### The defect formation energy and gap between filled and empty levels of point defects in crystals that contain scandium

The table below holds 11 point defects in crystals that contain scandium. Its columns give the defect formation energy and gap between filled and empty levels. The values come from calculations with PBEsol in Quantum ESPRESSO.

| crystal | crystal structure | defect | defect formation energy (eV) | gap between filled and empty levels (eV) |
|---|---|---|---|---|
| ScGaO3 | P6_3/mmc | Sc-on-Ga antisite, cell of 30 atoms | −4.8 | 2.4 |
| Sc3AlN4 | R-3m | Sc-on-Al antisite, cell of 32 atoms | −1.3 | 0.0 |
| Sc3Al2InN6 | C2 | Sc-on-Al antisite (site 2 of 2), cell of 36 atoms | −1.6 | 1.2 |
| ScGaInN3 | Imm2 | Sc vacancy, −2.4% biaxial strain in the (001) plane, cell of 29 atoms | 9.6 | 0.3 |
| Sc5GaN6 | C2/m | N vacancy (site 2 of 2), cell of 35 atoms | 3.1 | 0.0 |
| ScGaN2 | R-3m | Ga vacancy, cell of 27 atoms | 5.6 | 0.0 |
| ScAlInN3 | P3m1 | N vacancy (next to 3 In and 3 Sc), cell of 23 atoms | 2.8 | 0.0 |
| Sc4InN5 | C2/m | Sc vacancy (site 2 of 2), cell of 29 atoms | 9.5 | 0.0 |
| ScAl2InN4 | P3m1 | In-on-Sc antisite, cell of 32 atoms | 3.6 | 1.4 |
| Sc2Se3 | R-3 | Sc interstitial, cell of 41 atoms | −2.1 | 0.0 |
| ScNbSi2O8 | I-4m2 | Si vacancy (site 2 of 2), cell of 35 atoms | 11.5 | 1.6 |

In this table, knowing the defect formation energy of a crystal tells us little about its gap between filled and empty levels. The highest defect formation energy in the table is that of the Si vacancy in ScNbSi2O8. The lowest is that of the Sc-on-Ga antisite in ScGaO3. The defects are neutral. Their energies are for atoms exchanged with the pure elements.